Net spin moments per atom of crystals that contain selenium

r2SCAN calculations with the unnamed plane-wave code were performed for 19 crystals that contain selenium, and the resulting net spin moments per atom are given in the table. The crystal structures were not relaxed in these calculations but taken from a prior relaxation with PBEsol. The mean atomic mass column is determined by the formula of each crystal, not by the calculations.

```
crystal    structure  net moment per atom (μB)  mean atomic mass (u)
MnPtTeSe        Pma2                     0.923                 114.1
CsErSe4       P4/nbm                     0.491                 102.7
MnPtSe2         Pmma                     0.923                 102.0
Gd2SeO2        P-3m1                     2.800                  85.1
V4InAuSe8      F-43m                     0.570                  82.0
Fe2TeSe         C222                     0.000                  79.6
Mn2TeSe          R3m                     2.498                  79.1
NbVSe4        P2_1/c                     0.329                  76.6
ZrVSe4            Pc                     0.172                  76.3
Cr2CdSe4      spinel                     0.857                  76.0
MnSe2           Pa-3                     0.988                  71.0
VGaCu2Se4        I-4                     0.250                  70.5
Co3Se4          C2/m                     0.242                  70.4
Cr4GaSe8       F-43m                     0.687                  70.0
FeCuSe2        P-42m                     0.973                  69.3
CrNiSe2        P-3m1                     0.500                  67.2
CuSeO4          Cmcm                     0.167                  34.4
FeSeO4          Cmcm                     0.666                  33.1
MnSeO4          Cmcm                     0.833                  33.0
```

For the crystals considered here, mean atomic mass and net spin moment per atom vary largely independently of each other. Although the mean atomic masses of Fe2TeSe and Mn2TeSe are almost equal, at 79.6 u and 79.1 u, their net spin moments per atom differ markedly, at 0.000 μB and 2.498 μB.